The following table presents calculated values of the band gaps for 8 crystals of space group Pma2. The calculations were performed in Quantum ESPRESSO with rev-vdW-DF2. The column for the mean atomic mass is derived from the formula of each crystal rather than from the calculations.

| crystal | mean atomic mass (u) | band gap (eV) |
|---|---|---|
| InCuO | 64.79 | 0.00 |
| InAuO | 109.26 | 0.00 |
| GeSnSe2 | 87.32 | 0.46 |
| BaPbO2 | 94.13 | 1.75 |
| GeSnO2 | 55.83 | 1.84 |
| InAgO | 79.56 | 0.00 |
| Au2TeO3 | 94.92 | 0.69 |
| LiInO | 45.92 | 0.00 |

With values of 94.13 u and 94.92 u, BaPbO2 and Au2TeO3 are nearly alike in mean atomic mass, whereas their band gap of 1.75 eV and 0.69 eV sets them clearly apart. There is no evident relation in this table between the mean atomic mass of a crystal and its band gap.